### Table of lattice parameter a and formation energy for crystals of space group P2_13

The values below are calculated, not measured. They give the lattice parameter a and formation energy of 8 crystals of space group P2_13, from PET-MAD-S 1.6 runs in UPET 0.3.1. The mean atomic mass is not a calculated result. It follows from the formula.

```
crystal   a (Å)  formation energy (eV/atom)  mean atomic mass (u)
PdBiSe   6.5133                     −0.4156                 131.5
ZrSb     5.6913                     −0.8184                 106.5
MoSn     5.3018                      0.3094                 107.3
MoGe     4.9739                     −0.0860                  84.3
GaMo     4.9579                      0.0221                  82.8
OsGe     4.9131                      0.1105                 131.4
MoSi     4.8396                     −0.3712                  62.0
LiPt     4.7411                     −0.4127                 101.0
```

Of all crystals here, MoSn has the highest formation energy. Its value is 0.3094 eV/atom. The lowest formation energy belongs to ZrSb, with −0.8184 eV/atom. Knowing the formation energy of a crystal here does not tell us much about its lattice parameter a. In the series MoSi −0.3712 eV/atom, MoGe −0.0860 eV/atom, MoSn 0.3094 eV/atom, one element moves down its group. The formation energy rises at each step.